The net spin moment per atom, band gap and ionisation energy of 13 single layers are given below. Each value is a calculated result. The calculations used r2SCAN in GPAW. The crystal structures were relaxed beforehand with PBE.

```
crystal	net moment per atom (μB)	band gap (eV)	ionisation energy (eV)
VRhSn2Te6	0.20	0.2	5.0
VTe2	0.34	0.4	5.2
MnPtSe4	0.50	0.5	5.6
CrMoGe2Se6	0.60	0.7	5.7
VBiBr6	0.25	0.7	6.6
Cu2ReBr6	0.33	0.9	5.9
MnBi2Se4	0.71	1.0	5.6
MnBi2Te4	0.71	1.1	5.1
MnBi2S4	0.71	1.2	5.9
FeCl3	1.25	1.4	7.9
CrI3	0.75	1.5	6.2
CrI2Cl	0.75	1.7	6.4
CrCl3	0.75	2.5	7.5
```

Crystals with a higher ionisation energy mostly have a larger band gap as well. This is a tendency, not a strict rule. An exception: CrMoGe2Se6 has an ionisation energy of 5.7 eV, above the 5.1 eV of MnBi2Te4. Its band gap, 0.7 eV, is smaller than the 1.1 eV of MnBi2Te4. Compare also VBiBr6 with MnBi2S4. The ionisation energy is higher for VBiBr6, at 6.6 eV against 5.9 eV. The band gap does not follow. For VBiBr6 it is 0.7 eV, and for MnBi2S4 it is 1.2 eV, so it is smaller for VBiBr6. The 3 crystals that contain chlorine have a mean ionisation energy of 7.3 eV. The remaining crystals average 5.7 eV. The ionisation energy ranges from 5.0 eV to 7.9 eV. The low end is VRhSn2Te6. The high end is FeCl3.